Below, 7 crystals of space group I4_1/amd are listed together with their densities of states near the Fermi level, which were obtained from AM05 calculations in VASP. Relaxation of the crystal structures was carried out earlier with r2SCAN. The mean atomic mass in the table is not a result of the calculations but follows from the formula.

| crystal | mean atomic mass (u) | DOS within 0.2 eV of the Fermi level (states/eV per atom) |
|---|---|---|
| WB | 97.3 | 0.3 |
| NbO2 | 41.6 | 0.3 |
| TiB | 29.3 | 0.6 |
| Ti2N | 36.6 | 0.4 |
| TiNbN2 | 42.2 | 0.5 |
| MoB | 53.4 | 0.3 |
| MnB | 32.9 | 0.7 |

For NbO2 and TiNbN2, the mean atomic masses of 41.6 u and 42.2 u are close, whereas the densities of states near the Fermi level, 0.3 states/eV per atom and 0.5 states/eV per atom, are not. Where the mean atomic mass is higher, the density of states near the Fermi level is mostly lower. An exception is found in TiNbN2 and NbO2: the mean atomic mass of TiNbN2 is higher (42.2 u against 41.6 u), yet its density of states near the Fermi level is higher (0.5 states/eV per atom against 0.3 states/eV per atom).